**Calculated values of defect formation energy and maximum shift of a host atom for tantalum interstitials in crystals that contain tantalum**

For 14 tantalum interstitials in crystals that contain tantalum, the defect formation energy and maximum shift of a host atom were calculated with MACE-MPA-0 using MACE. The results are given in the table below.

| crystal | crystal structure | defect | defect formation energy (eV) | max. shift of a host atom (Å) |
|---|---|---|---|---|
| Ta2W2CN | P2/m | Ta interstitial, cell of 25 atoms | 7.04 | 1.765 |
| Ba2LaTaO6 | C2/m | Ta interstitial, cell of 31 atoms | 7.19 | 0.620 |
| Li5TaO5 | C2/m | Ta interstitial, cell of 34 atoms | 4.80 | 2.671 |
| Ta3NbN4O4 | Cm | Ta interstitial, cell of 37 atoms | 0.38 | 0.387 |
| Ta | bcc | Ta interstitial, cell of 33 atoms | 6.90 | 0.616 |
| TaNbP2 | Cm | Ta interstitial, cell of 37 atoms | 5.03 | 1.602 |
| TaAsO5 | P4/nmm | Ta interstitial, cell of 29 atoms | -1.02 | 1.308 |
| TaSi5Ge6 | P-4m2 | Ta interstitial, cell of 25 atoms | -0.30 | 0.149 |
| Ta2Nb2C3 | R3m | Ta interstitial, cell of 29 atoms | 8.00 | 2.204 |
| LiTaO3 | R-3 | Ta interstitial, cell of 41 atoms | 2.97 | 2.099 |
| LuScTa2O8 | P2 | Ta interstitial, cell of 25 atoms | 5.29 | 0.363 |
| Ta2O5 | Cmmm | Ta interstitial, cell of 29 atoms | 3.57 | 1.502 |
| YTaO4 | P2/c | Ta interstitial, cell of 25 atoms | 5.38 | 0.351 |
| LaYTa2O8 | P2 | Ta interstitial, cell of 25 atoms | 5.28 | 0.400 |

The maximum shift of a host atom was largest for the Ta interstitial in Li5TaO5 (2.671 Å) and smallest for the Ta interstitial in TaSi5Ge6 (0.149 Å). In this set of crystals, the defect formation energy varied without any apparent dependence on the maximum shift of a host atom. All defects were neutral, and their energies refer to atoms exchanged with the pure elements.